### Calculated distance to the site's neighbours, change in volume per atom and maximum gap near the Fermi level for point defects in crystals that contain bismuth

For 8 point defects in crystals that contain bismuth we calculated distance to the site's neighbours, change in volume per atom and maximum gap near the Fermi level with r2SCAN, using VASP 6.6.1, and collected the results in the table.

```
crystal	crystal structure	defect	mean distance to neighbours (Å)	change in volume (%)	max. gap near the Fermi level (eV)
Ca2Mg4Bi3As	P3m1	8.33% In	3.268	1.04	0.55
ScBiSO2	P-6m2	Cl-doped, cell of 30 atoms	2.962	0.90	2.02
HfCoBi	half-Heusler	Ni-doped, cell of 24 atoms	2.686	0.37	1.06
BiVO4	I4_1/a	Pb-doped, cell of 24 atoms	2.477	-0.01	1.93
Sc2Ni2BiSb	R3m	Co-doped, cell of 24 atoms	2.629	-0.02	0.28
BaMg2Bi2	P-3m1	8.33% Sn	2.893	-0.24	0.95
Bi2SeO2	I4/mmm	Gd-doped, cell of 25 atoms	2.328	-0.31	1.22
Li3Bi	Fm-3m	S-doped, cell of 32 atoms	2.716	-2.08	0.78
```

Of all entries, Cl-doped ScBiSO2 has the largest maximum gap near the Fermi level (2.02 eV) and Co-doped Sc2Ni2BiSb the smallest maximum gap near the Fermi level (0.28 eV). Sorting the crystals by distance to the site's neighbours leaves the maximum gaps near the Fermi level without a clear trend.